Minimum direct gap, electron affinity and ionisation energy of films with (001) faces

For 12 films with (001) faces, the minimum direct gap, electron affinity and ionisation energy were obtained from LDA calculations carried out with SIESTA, and the results are collected in the following table. All calculations start from geometries that had been relaxed with PBE.

| crystal | crystal structure | film | minimum direct gap (eV) | electron affinity (eV) | ionisation energy (eV) |
|---|---|---|---|---|---|
| Ag2SO4(001) | Fddd | 9.2 Å | 1.42 | 5.23 | 6.648 |
| NbNO(001) | P2_1/c | 5.1 Å | 1.55 | 5.14 | 6.595 |
| SnS2(001) | Fd-3m | 5.3 Å | 1.12 | 5.03 | 5.990 |
| Ga2Ge2O7(001) | C2/c | 9.3 Å | 2.71 | 4.98 | 7.619 |
| RuP4(001) | P-1 | 18.8 Å | 0.40 | 4.90 | 5.260 |
| OsS2(001) | Pa-3 | 11.3 Å | 0.33 | 4.88 | 5.208 |
| HfCdO3(001) | C2/m | 14.1 Å | 2.49 | 4.04 | 6.508 |
| CdAs(001) | Pbca | 8.2 Å | 0.76 | 4.04 | 4.738 |
| ZrSiO4(001) | I4_1/a | 10.6 Å | 3.98 | 3.79 | 7.652 |
| NaBiSe2(001) | Fd-3m | 6.0 Å | 1.68 | 3.49 | 5.166 |
| Sc2InN3(001) | Immm | 14.5 Å | 0.31 | 3.40 | 3.713 |
| ScAlO3(001) | Pnma | 5.0 Å | 3.22 | 3.03 | 6.251 |

As a rule, those crystals whose minimum direct gap is larger also have an ionisation energy that is higher. Not every pair follows the trend. NaBiSe2(001), whose minimum direct gap is larger than that of SnS2(001) (1.68 eV versus 1.12 eV), has an ionisation energy of 5.166 eV, which is lower than the 5.990 eV found for SnS2(001). The 6 crystals that contain oxygen have a mean minimum direct gap of 2.56 eV, compared with 0.77 eV for the others. The minimum direct gap is largest for ZrSiO4(001), with 3.98 eV, and smallest for Sc2InN3(001), with 0.31 eV.